## Data brief: band gaps of crystals that contain oxygen

This brief covers 11 crystals that contain oxygen. Their band gaps were calculated with PBE0, run in VASP. Before the calculations, the structures were relaxed using PBEsol. The mean atomic mass is not a calculated result but follows from the formula.

```
crystal	structure	mean atomic mass (u)	band gap (eV)
MgZn4HgO6	Cm	49	2.25
Sc2SnPbO6	Pmm2	51	2.68
NaLaTi2O6	P4/mmm	35	4.23
BaCaTi2O6	I-42m	37	4.24
CuScO2	R-3m	35	4.34
LiFePO4	Pnma	23	4.89
Sr2TiSnO6	Fm-3m	44	5.62
La2TaNbO8	P2	57	5.83
YGaO3	R3c	41	6.33
Lu4ScAl2GaO12	R3	53	6.40
SiGeO4	F-43m	27	6.72
```

In this table the band gap and the mean atomic mass show no clear relation. The largest band gap belongs to SiGeO4 and the smallest band gap to MgZn4HgO6.